## Electron affinity, ionisation energy and minimum direct gap across films with (10-10) faces

The following table gathers the electron affinity, ionisation energy and minimum direct gap of 8 films with (10-10) faces. All values come from calculations with PBE0@PBE, carried out in GPAW 26.7.0. The geometries entering these calculations come from a prior relaxation with PBE.

```
crystal,crystal structure,film,electron affinity (eV),ionisation energy (eV),minimum direct gap (eV)
C(10-10),P6_3/mmc,"13.1 Å, H-capped",0.49,3.82,3.33
SiGe(10-10),wurtzite,"10.3 Å, H-capped",3.03,5.10,2.07
GaP(10-10),wurtzite,16.8 Å,3.21,6.00,2.89
AlP(10-10),wurtzite,10.1 Å,3.27,6.53,3.40
AlGa5N6(10-10),P31m,9.6 Å,3.29,7.15,3.87
BN(10-10),wurtzite,13.3 Å,1.65,7.69,6.98
ZnO(10-10),wurtzite,5.7 Å,4.11,7.81,3.70
Ca2PbF6(10-10),P-3m1,3.5 Å,2.87,9.12,7.01
```

The ionisation energy is highest for Ca2PbF6(10-10), where it reaches 9.12 eV, and lowest for C(10-10), where it comes to 3.82 eV. We can see a general tendency here: where the minimum direct gap is larger, the ionisation energy is mostly higher as well. The tendency does not hold for C(10-10) and SiGe(10-10). With a larger minimum direct gap (3.33 eV against 2.07 eV), C(10-10) still has a lower ionisation energy (3.82 eV against 5.10 eV).